For 7 sheets that contain tungsten, the density of states near the Fermi level and work function listed here come from calculations with optB88-vdW, carried out in CP2K. The crystal structures used here had previously been brought to equilibrium with PBE+D3(BJ).

```
crystal,form,DOS within 0.2 eV of the Fermi level (states/eV per atom),work function (eV)
Ta2WS6,2 layers,0.545,6.188
VWS4,4 layers,0.497,6.131
Nb2WMoS8,single layer,0.483,6.227
TaWS4,4 layers,0.436,6.098
ReWSe4,2 layers,0.400,4.265
WMoTe4,2 layers,0.223,4.484
WTe2,single layer,0.163,3.819
```

WTe2 has the lowest density of states near the Fermi level in the table (0.163 states/eV per atom), and Ta2WS6 the highest (0.545 states/eV per atom). Broadly speaking, a larger work function goes hand in hand with a higher density of states near the Fermi level in this table. Not every crystal follows suit. Although Nb2WMoS8 exceeds Ta2WS6 in work function, with 6.227 eV against 6.188 eV, its density of states near the Fermi level of 0.483 states/eV per atom is lower than that of Ta2WS6, which is 0.545 states/eV per atom. A mean density of states near the Fermi level of 0.490 states/eV per atom for the 4 crystals that contain sulfur stands against 0.262 states/eV per atom for all the others.